# Change in volume per atom and distance to the site's neighbours of oxygen-doped crystals that contain phosphorus: calculated values

The table lists the calculated change in volume per atom and distance to the site's neighbours of 10 oxygen-doped crystals that contain phosphorus, obtained at the PBEsol level with the unnamed plane-wave code.

```
crystal    crystal structure                     defect  change in volume (%)  mean distance to neighbours (Å)
Al2In2PN3                 Cm  O-doped, cell of 32 atoms                 1.053                             1.85
AlGa3P2N2                 Cm  O-doped, cell of 32 atoms                 0.912                             2.11
AlGa5P3N3               P3m1  O-doped, cell of 36 atoms                 2.188                             2.21
GaIn4SbP4                R3m  O-doped, cell of 30 atoms                -2.406                             2.24
Al3B2AsP4                R3m  O-doped, cell of 40 atoms                 0.608                             2.27
Ni3P                     I-4  O-doped, cell of 32 atoms                -0.604                             2.34
Mo3P2C                   R32  O-doped, cell of 24 atoms                 0.509                             2.37
Ta2WMoP4                Amm2  O-doped, cell of 24 atoms                -1.645                             2.44
WP                   WC type  O-doped, cell of 36 atoms                -0.664                             2.45
InP                rock salt  O-doped, cell of 32 atoms                -0.931                             2.72
```

The largest change in volume per atom belonged to O-doped AlGa5P3N3 (2.188 %), the smallest to O-doped GaIn4SbP4 (-2.406 %). Broadly, the crystals with the larger changes in volume per atom were those with the smaller distances to the site's neighbours. Not every pair followed this tendency. O-doped Mo3P2C had the larger change in volume per atom (0.509 % against -2.406 % for O-doped GaIn4SbP4), yet its distance to the site's neighbours was larger: 2.37 Å against 2.24 Å.